## Minimum direct gap and effective hole mass of crystals of four elements

Below are TASK values of minimum direct gap and effective hole mass for 12 crystals of four elements, obtained with GPAW. All crystal structures had been relaxed with r2SCAN prior to these calculations.

| crystal | minimum direct gap (eV) | hole mass (mₑ) |
|---|---|---|
| NbAlSi2O8 (I-4m2) | 4.36 | 2.051 |
| YGaIn2N4 (Pm) | 1.61 | 1.922 |
| GaAgSiSe4 (I-4) | 3.10 | 1.611 |
| GaAuSiSe4 (I-4) | 2.17 | 1.426 |
| TiSnPb2O6 (P4/mmm) | 2.63 | 0.546 |
| BeCdSeS (Pmm2) | 2.97 | 0.469 |
| NaGa2CuTe4 (I-42m) | 0.60 | 0.368 |
| Cd4TeSe2S (Cm) | 1.76 | 0.363 |
| AlIn2As2P (Imm2) | 1.77 | 0.235 |
| Ga2CdSiAs4 (I-42m) | 1.34 | 0.178 |
| Al2GaInSb4 (P-4m2) | 1.33 | 0.166 |
| Ga2CdGeAs4 (I-42m) | 0.93 | 0.160 |

The effective hole mass ranges from 0.160 mₑ for Ga2CdGeAs4 to 2.051 mₑ for NbAlSi2O8. Crystals with a larger effective hole mass mostly have a larger minimum direct gap as well. The trend does not hold for YGaIn2N4 and BeCdSeS: with a larger effective hole mass (1.922 mₑ against 0.469 mₑ), YGaIn2N4 has a smaller minimum direct gap (1.61 eV against 2.97 eV). NaGa2CuTe4 likewise departs from the trend relative to Ga2CdSiAs4, combining a larger effective hole mass (0.368 mₑ vs. 0.178 mₑ) with a smaller minimum direct gap (0.60 eV vs. 1.34 eV). The mean effective hole mass is 0.191 mₑ for the 3 crystals that contain arsenic and 0.991 mₑ for all others.